### Surface energy, mean nearest-neighbour distance and work function of films with (0001) faces that contain silicon

The table lists surface energy, mean nearest-neighbour distance and work function for 6 films with (0001) faces that contain silicon, all computed with PBEsol in Quantum ESPRESSO 7.5.

```
crystal	crystal structure	film	surface energy (J/m²)	mean nearest-neighbour distance (Å)	work function (eV)
Co3Si(0001)	P6_3/mmc	7.9 Å	2.21	2.41	5.01
WSi2(0001)	P6_222	6.6 Å	2.27	2.52	4.39
VSi2(0001)	P6_222	4.2 Å	2.35	2.43	4.38
TaSi2(0001)	P6_222	6.6 Å	2.60	2.59	4.28
MoSi2(0001)	P6_222	11.0 Å	2.29	2.49	4.28
NbSi2(0001)	P6_422	8.8 Å	2.50	2.56	4.06
```

The work function and the surface energy tend to move in opposite directions: larger work function, lower surface energy. VSi2(0001) and MoSi2(0001) go against this: VSi2(0001) has the larger work function (4.38 eV vs 4.28 eV), yet its surface energy is higher (2.35 J/m² vs 2.29 J/m²). TaSi2(0001) tops the table in surface energy with 2.60 J/m², while Co3Si(0001) sits at the bottom with 2.21 J/m².